What follows are calculated Young's modulus, elastic constant C11 and elastic constant C44 for 10 crystals that contain lithium. I did the calculations in the unnamed plane-wave code at the PBE level.

<table>
<tr><th>crystal</th><th>structure</th><th>Young's modulus (GPa)</th><th>C11 (GPa)</th><th>C44 (GPa)</th></tr>
<tr><td>LiMgC12</td><td>P6/mmm</td><td>272</td><td>870</td><td>16</td></tr>
<tr><td>LiAlO2</td><td>R-3m</td><td>241</td><td>394</td><td>58</td></tr>
<tr><td>Li2TaAsO6</td><td>R3</td><td>270</td><td>283</td><td>126</td></tr>
<tr><td>Sr3LiNbO6</td><td>R-3c</td><td>120</td><td>165</td><td>40</td></tr>
<tr><td>LiNi2Sn</td><td>Heusler</td><td>73</td><td>116</td><td>71</td></tr>
<tr><td>LiY6In</td><td>P-6m2</td><td>52</td><td>67</td><td>21</td></tr>
<tr><td>Li2CdSiS4</td><td>I-4</td><td>48</td><td>57</td><td>27</td></tr>
<tr><td>Li3AgBrCl3</td><td>I4mm</td><td>27</td><td>43</td><td>11</td></tr>
<tr><td>CsLiWO4</td><td>F-43m</td><td>33</td><td>41</td><td>19</td></tr>
<tr><td>CsLiMoO4</td><td>F-43m</td><td>32</td><td>40</td><td>18</td></tr>
</table>

I see a general trend: a higher elastic constant C11 usually comes with a higher Young's modulus. One case that goes against this is LiAlO2 and Li2TaAsO6: LiAlO2 has the higher elastic constant C11 of the two (394 GPa against 283 GPa), yet its Young's modulus of 241 GPa is lower than the 270 GPa of Li2TaAsO6. Of all the crystals here, LiMgC12 has the highest Young's modulus, 272 GPa, and Li3AgBrCl3 the lowest Young's modulus, 27 GPa.